The table lists Debye temperature, shear modulus and minimum optical phonon frequency for 15 crystals that contain bismuth, calculated with PET-OMAD-S in UPET 0.3.1.

```
crystal       structure  elastic Debye temperature (K)  shear modulus (GPa)  min. optical phonon at Γ (cm⁻¹)
TiCdBi2             R3m                         101.42                    7                            51.75
LaBi3        Cu3Au type                         105.56                   10                            64.73
CsMgBi           P4/nmm                         137.90                   11                            45.87
LiBi6Se8            R-3                         143.96                   13                            32.58
Sr2CaBi2          P-3m1                         149.98                   13                            53.12
RbMgBi           P4/nmm                         150.11                   11                            48.48
Au2Bi       cubic Laves                         153.66                   25                            12.98
TlBiSe2            R-3m                         164.54                   19                            44.84
Mg3Bi2            P-3m1                         182.77                   16                            54.91
CaAuBi     half-Heusler                         194.17                   28                            93.56
AlGaBiAs           P3m1                         218.75                   23                            26.38
Ga3BiAs2          I-4m2                         243.01                   29                            46.93
Ca6BiPCl6        P4/mmm                         310.98                   24                            47.06
NiBiO3              R3c                         340.16                   49                            95.01
ScAl2BiN4          R-3m                         614.02                  117                            49.30
```

The minimum optical phonon frequency does not follow the Debye temperature in any clear way. The highest minimum optical phonon frequency belongs to NiBiO3 (95.01 cm⁻¹), the lowest to Au2Bi (12.98 cm⁻¹).